### Density of states at the Fermi level and density of states near the Fermi level of crystals that contain oxygen

The table lists the density of states at the Fermi level and density of states near the Fermi level of 6 crystals that contain oxygen, calculated with r2SCAN in VASP 6.6.1. Structural relaxation was carried out earlier with a separate method, PBE. The mean atomic mass follows from the formula alone and does not come from the calculations.

| crystal | structure | mean atomic mass (u) | DOS at the Fermi level (states/eV per atom) | DOS within 0.2 eV of the Fermi level (states/eV per atom) |
|---|---|---|---|---|
| Ba2TiTaO6 | P4/mmm | 60 | 0.24 | 0.240 |
| Sr2TiNbO6 | P4/mmm | 41 | 0.21 | 0.203 |
| Ca2TiNbO6 | P4/mmm | 32 | 0.21 | 0.199 |
| Ba2TiNbO6 | P4/mmm | 51 | 0.22 | 0.218 |
| TiFe2BiO6 | R3 | 46 | 1.20 | 0.485 |
| Ba2TiRuO6 | P4/mmm | 52 | 0.13 | 0.144 |

- Crystals with a higher density of states near the Fermi level tend to have a higher density of states at the Fermi level as well.
- The mean density of states at the Fermi level is 0.20 states/eV per atom among the 3 crystals that contain barium and 0.54 states/eV per atom among the others.
- Across the table, the density of states at the Fermi level spans from 0.13 states/eV per atom for Ba2TiRuO6 up to 1.20 states/eV per atom for TiFe2BiO6.